The table below lists the density of states near the Fermi level, volume per atom and density of 12 crystals of two elements, all calculated with N12 in VASP.

| crystal | structure | DOS within 0.2 eV of the Fermi level (states/eV per atom) | volume per atom (Å³) | density (g/cm³) |
|---|---|---|---|---|
| Ta2Mo3 | I4/mmm | 0.55 | 16.2 | 13.31 |
| VO2 | rutile | 0.54 | 9.6 | 4.81 |
| Nb2Mo3 | I4/mmm | 0.55 | 16.2 | 9.68 |
| Ni8W | I4/mmm | 1.12 | 10.9 | 11.06 |
| BeTe | NiAs type | 0.17 | 18.6 | 6.11 |
| GaAs | NiAs type | 0.41 | 18.3 | 6.57 |
| TiSi | Pnma | 0.32 | 14.4 | 4.38 |
| Cu3Pd | I4/mmm | 0.31 | 12.5 | 9.88 |
| Au3Pd | I4/mmm | 0.32 | 16.6 | 17.40 |
| TaC | rock salt | 0.30 | 10.7 | 14.95 |
| W2Mo3 | I4/mmm | 0.55 | 15.6 | 13.98 |
| VSe2 | rutile | 0.91 | 19.2 | 6.02 |

The density ranges from 4.38 g/cm³ for TiSi up to 17.40 g/cm³ for Au3Pd. Volume per atom and density don't seem to be connected in any obvious way here. The density of a crystal is just its mean atomic mass per atom divided by its volume per atom. Taking u and Å³ as units, the factor 1.6605 gives g/cm³.